Formation energies of crystals of space group Pm: calculated values

For 10 crystals of space group Pm I computed the formation energies with PBEsol in GPAW 26.7.0. The table gives the results. Unlike the other columns, the mean atomic mass follows directly from the formula.

```
crystal       mean atomic mass (u)  formation energy (eV/atom)
Si3GeC4                         26                        0.69
Si7SnC8                         26                       −0.07
Ag2H2SeO                        52                       −0.21
V3Co3Si2GeSn                    58                       −0.32
Ti2PtMoSi4                      62                       −0.51
NiPdPt2Si4                      83                       −0.64
Ni3CuAg2Sn2                     87                       −0.06
NiPtRu2Ge4                      93                       −0.36
AlGa3InSb5                      96                       −0.10
MgZnGe2Te6                     100                       −0.16
```

Si3GeC4 has the highest formation energy in the table (0.69 eV/atom), and NiPdPt2Si4 has the lowest formation energy (−0.64 eV/atom). The formation energy and the mean atomic mass do not appear to be related in any clear way here. For the 3 crystals that contain platinum, the formation energy averages −0.50 eV/atom, while the others average −0.03 eV/atom.